**On the minimum direct gaps of crystals of space group I4_1/amd**

For 9 crystals of space group I4_1/amd, the minimum direct gaps were calculated with PBE using CP2K, and the results are given in the following table. Prior to these calculations, PBEsol had been used to relax the crystal structures. The mean atomic mass given in the table was not a result of the calculations but followed from the chemical formula.

| crystal | minimum direct gap (eV) | mean atomic mass (u) |
|---|---|---|
| TaInO4 | 3.06 | 60 |
| ScPO4 | 4.83 | 23 |
| GeO2 | 2.87 | 35 |
| LuPO4 | 6.07 | 45 |
| LaPO4 | 5.69 | 39 |
| TiO2 | 2.44 | 27 |
| SrLi4N2 | 1.27 | 20 |
| CaLi4N2 | 1.60 | 14 |
| ZrSiO4 | 4.98 | 31 |

The largest minimum direct gap in the table was that of LuPO4 (6.07 eV), and the smallest was that of SrLi4N2 (1.27 eV). The minimum direct gap and the mean atomic mass generally rose together: a larger minimum direct gap mostly went with a higher mean atomic mass. Compared with GeO2, ScPO4 had a larger minimum direct gap, 4.83 eV against 2.87 eV, and yet a lower mean atomic mass, 23 u against 35 u, contrary to the tendency. Splitting the table gave a mean minimum direct gap of 5.53 eV for the 3 crystals that contain phosphorus and of 2.70 eV for the others.